The band gaps in this table belong to 8 crystals of four elements and result from calculations with LDA in ABINIT. A separate PBEsol relaxation fixed the crystal structures before this step. The mean atomic mass is not a result of the calculations. It follows directly from the formula. As a rule, LDA gives band gaps below the measured ones.

```
crystal     structure  mean atomic mass (u)  band gap (eV)
Al2GaB5N8          Pm                  18.1          3.959
BaTiB2O6          R-3                  30.3          2.540
BaHfAl2O6       I-42m                  46.6          3.413
Ba2ZrTiO6       Fm-3m                  51.0          2.319
Ba2ZrTiO6      P4/mmm                  51.0          2.232
Zr2TiNbSi4       Pmm2                  54.4          0.000
BeCdTeSe         P3m1                  82.0          1.105
Ti2NiPtGe2      P-4m2                  82.5          0.360
```

The band gap is largest for Al2GaB5N8, at 3.959 eV, and smallest for Zr2TiNbSi4, at 0.000 eV. Sort the table by mean atomic mass, and the band gap mostly decreases along it. Compare BaHfAl2O6 and BaTiB2O6: the mean atomic mass is 46.6 u for BaHfAl2O6 and 30.3 u for BaTiB2O6, while the band gap is 3.413 eV and 2.540 eV. So BaHfAl2O6 has the higher mean atomic mass but a larger band gap. If you average the band gap over the 5 crystals that contain titanium, you get 1.490 eV. For the remaining crystals you get 2.826 eV.